Here we collect calculated density of states near the Fermi level and work function for 13 films that contain titanium. The calculations used LDA and were run in SIESTA 5.4.2. The crystal structures had been relaxed with PBE before these calculations.

| crystal | crystal structure | film | DOS within 0.2 eV of the Fermi level (states/eV per atom) | work function (eV) |
|---|---|---|---|---|
| MgZr2TiBi2(100) | Immm | 8.3 Å | 0.954 | 3.8 |
| TiNbB2(010) | Amm2 | 9.9 Å | 0.647 | 3.7 |
| Ti2Pt6Si3Ge(100) | – | 8 Å, Ti at the surface | 0.501 | 4.7 |
| TiTa3(010) | Cmmm | 4.7 Å | 1.788 | 4.3 |
| TiAlNiRu(110) | P4mm | 8.7 Å | 0.496 | 4.5 |
| TiPtSi2(010) | Pmc2_1 | 9.4 Å | 0.600 | 4.8 |
| TiTaSi4(010) | P2_1/m | 7.2 Å | 0.425 | 4.4 |
| TiGe2(001) | Fddd | 6.6 Å | 1.080 | 4.2 |
| Ti2CrN3(110) | I4/mmm | 8.4 Å | 0.308 | 3.6 |
| TiPdSi2(010) | P2_1/m | 3.5 Å | 0.778 | 4.6 |
| ZrTiSi2(100) | Pmn2_1 | 5.6 Å | 0.557 | 3.9 |
| TiSiGe(100) | Fdd2 | 6.2 Å | 0.778 | 4.1 |
| TiTaRu2(110) | P4/mmm | 8.8 Å | 0.730 | 4.5 |

In this table there is no clear relation between the work function and the density of states near the Fermi level. Looking at the density of states near the Fermi level column, the largest value is 1.788 states/eV per atom for TiTa3(010) and the smallest is 0.308 states/eV per atom for Ti2CrN3(110).